The table below lists the band gap, transverse speed of sound and bulk modulus of 11 crystals of three elements, calculated with LDA in Quantum ESPRESSO. With LDA, calculated band gaps tend to come out smaller than the measured values.

| crystal | band gap (eV) | transverse speed of sound (km/s) | bulk modulus (GPa) |
|---|---|---|---|
| HfTi2C3 (I4/mmm) | 0.000 | 4.9 | 269.9 |
| ZrNbO4 (P-4m2) | 0.000 | 3.6 | 225.1 |
| TiNiGe (half-Heusler) | 0.687 | 3.7 | 173.3 |
| BaZrO3 (I4/mcm) | 3.261 | 3.7 | 169.7 |
| ZrCdO3 (R-3) | 3.250 | 2.7 | 163.6 |
| ScNiAs (half-Heusler) | 0.500 | 3.5 | 140.6 |
| Al4Sb3As (P-43m) | 0.751 | 2.8 | 60.4 |
| BaHF (half-Heusler) | 3.396 | 2.3 | 51.5 |
| ZnHg2Te3 (I-4m2) | 0.000 | 1.5 | 50.3 |
| Sr3SnTe4 (Pm-3m) | 0.598 | 2.0 | 41.0 |
| Cs3KCl4 (Im-3m) | 4.669 | 1.9 | 25.5 |

On the whole, the bulk modulus rises with the transverse speed of sound: where the transverse speed of sound is higher, the bulk modulus is mostly higher too. BaZrO3 and ZrNbO4 go against this tendency. The transverse speed of sound is 3.7 km/s for BaZrO3 and 3.6 km/s for ZrNbO4, so it is higher for BaZrO3, but the bulk modulus of BaZrO3 is lower: 169.7 GPa compared with 225.1 GPa.